**Crystals that contain cobalt and their computed degrees of spin polarisation near the Fermi level**

I calculated the degrees of spin polarisation near the Fermi level of 10 crystals that contain cobalt with PBEsol, using FLEUR, and put the results in the table below. The crystal structures come from a prior LDA relaxation. The mean atomic mass isn't a calculated result. It follows directly from the formula.

```
crystal     structure  mean atomic mass (u)  degree of spin polarisation (%)
Mn2Co4GeSb       R-3m                  67.5                            18.90
TiCo2Sn       Heusler                  71.1                            20.88
TiFeCoRe         P4mm                  87.2                            27.33
NbAlCo6        P4/mmm                  59.2                            27.45
FeCoRuSi        F-43m                  61.0                            40.78
Fe3Co4Pt       I4/mmm                  74.8                            44.92
Co2B           I4/mcm                  42.9                            48.35
CoNiCu2          P4mm                  61.2                            50.37
Co2Pd       CdI2 type                  74.8                            58.40
MnGa2Co       Heusler                  63.3                            82.13
```

The degree of spin polarisation near the Fermi level ranges from 18.90 % for Mn2Co4GeSb up to 82.13 % for MnGa2Co. In this set, the degree of spin polarisation near the Fermi level and the mean atomic mass don't seem to be connected in any obvious way. TiFeCoRe and NbAlCo6 are a good example that a similar degree of spin polarisation near the Fermi level doesn't mean a similar mean atomic mass. The degree of spin polarisation near the Fermi level values are 27.33 % and 27.45 %, the mean atomic mass values 87.2 u and 59.2 u.